Results for crystals of space group Imm2 that contain phosphorus: minimum direct gaps

For 11 crystals of space group Imm2 that contain phosphorus, the minimum direct gaps were calculated with GLLB-SC, using GPAW. The values are collected below. These values rest on structures relaxed earlier with PBE. The mean atomic mass needs no calculation of the crystal. It is fixed by the chemical formula.

```
crystal	mean atomic mass (u)	minimum direct gap (eV)
In3AsP2	80.2	0.6
GaIn2AsP2	72.7	0.9
Ga5SbP4	59.4	1.0
B3SbP2	36.0	1.1
AlIn4P5	64.1	1.8
AlGa2As2P	57.9	1.9
AlGaInP3	50.7	2.4
Al2InAs2P	58.3	2.4
Al2GaAs2P	50.8	2.6
AlGa4P5	46.1	2.8
AlGa2P3	43.2	3.1
```

On the whole, the mean atomic mass falls as the minimum direct gap rises: where the minimum direct gap is larger, the mean atomic mass tends to be lower. Al2GaAs2P and B3SbP2 go the other way. Although the minimum direct gap of Al2GaAs2P is larger (2.6 eV versus 1.1 eV), its mean atomic mass of 50.8 u is higher than the 36.0 u found for B3SbP2. Averaged over the 7 crystals that contain aluminium, the minimum direct gap is 2.4 eV. Over the rest it is 0.9 eV.